Calculated density of states near the Fermi level and distance to the site's neighbours for nitrogen-doped crystals

Calculated density of states near the Fermi level and distance to the site's neighbours of 10 nitrogen-doped crystals (PBE, VASP).

| crystal | crystal structure | defect | DOS within 0.4 eV of the Fermi level (states/eV per atom) | mean distance to neighbours (Å) |
|---|---|---|---|---|
| RuWO4 | Cmmm | N-doped, −2% biaxial strain in the (010) plane, cell of 24 atoms | 0.444 | 1.9092 |
| Si4GeSnC4 | Cm | N-doped, cell of 30 atoms | 0.170 | 1.9852 |
| Ta2Si3C5 | R3m | N-doped, cell of 30 atoms | 0.244 | 1.9948 |
| TiIrO4 | Pmmm | N-doped, cell of 24 atoms | 0.345 | 1.9956 |
| TaNb3O8 | Cmmm | N-doped, cell of 24 atoms | 0.452 | 2.0080 |
| TiNb3Al2C2 | P3m1 | N-doped, cell of 32 atoms | 0.383 | 2.1472 |
| Ti2CS | P6_3/mmc | N-doped, cell of 32 atoms | 0.321 | 2.1537 |
| SiGe2Sn3 | P3m1 | N-doped, cell of 24 atoms | 0.198 | 2.2749 |
| Ta2NbC3 | I4/mmm | N-doped, cell of 30 atoms | 0.336 | 2.2791 |
| CuBiTeO | P4/nmm | N-doped, cell of 32 atoms | 0.176 | 2.2961 |

Of all entries, N-doped TaNb3O8 has the highest density of states near the Fermi level and N-doped Si4GeSnC4 the lowest density of states near the Fermi level, at 0.452 states/eV per atom and 0.170 states/eV per atom. Distance to the site's neighbours and density of states near the Fermi level show no clear relation in this table. The 3 crystals that contain silicon have a mean density of states near the Fermi level of 0.204 states/eV per atom, the others one of 0.351 states/eV per atom.